Tabulated defect formation energy and gap between filled and empty levels of point defects in crystals that contain silicon

Listed below are 14 point defects in crystals that contain silicon together with their defect formation energy and gap between filled and empty levels, as calculated with PBE using GPAW 26.7.0.

| crystal | crystal structure | defect | defect formation energy (eV) | gap between filled and empty levels (eV) |
|---|---|---|---|---|
| SiGe3 | P-4m2 | Si vacancy, cell of 31 atoms | 2.65 | 0.0 |
| Si2GeSnO8 | C2 | O interstitial, cell of 25 atoms | 1.66 | 2.5 |
| Si3GeO8 | Pmmm | O vacancy (site 3 of 4), cell of 35 atoms | 4.43 | 3.2 |
| Si3Ge3N8 | Imm2 | Si-on-Ge antisite (4-fold site), cell of 28 atoms | -1.85 | 1.9 |
| HfPtSi | half-Heusler | Si interstitial, cell of 25 atoms | 3.33 | 0.2 |
| Si2GeSn | P3m1 | Si-on-Ge antisite, cell of 36 atoms | 0.12 | 0.0 |
| LaAlSi | I4_1md | La vacancy, cell of 29 atoms | 4.11 | 0.0 |
| Zr2SiGeO8 | I-4 | Ge-on-Zr antisite (site 1 of 2), cell of 24 atoms | 7.52 | 2.0 |
| SiC | P3m1 | Si vacancy (site 1 of 5), cell of 39 atoms | 6.80 | 0.3 |
| SiO2 | Pna2_1 | O vacancy (site 2 of 2), cell of 23 atoms | 0.90 | 5.5 |
| Si2Sn | C2/m | Cu interstitial, cell of 37 atoms | 1.28 | 0.0 |
| W2MoSi6 | C222 | Mo-on-W antisite, cell of 36 atoms | -0.59 | 0.0 |
| V6PtSi | Pm-3 | Pt vacancy, cell of 31 atoms | 4.43 | 0.0 |
| Mg2SiGeN4 | Pc | Ge-on-N antisite (site 2 of 4), cell of 32 atoms | 5.75 | 0.5 |

A mean gap between filled and empty levels of 3.3 eV is found for the 4 crystals that contain oxygen, compared with 0.3 eV for the rest. Within this set, the defect formation energy does not follow the gap between filled and empty levels in any clear way. All defects are treated as neutral, with energies given for atoms exchanged with the pure elements.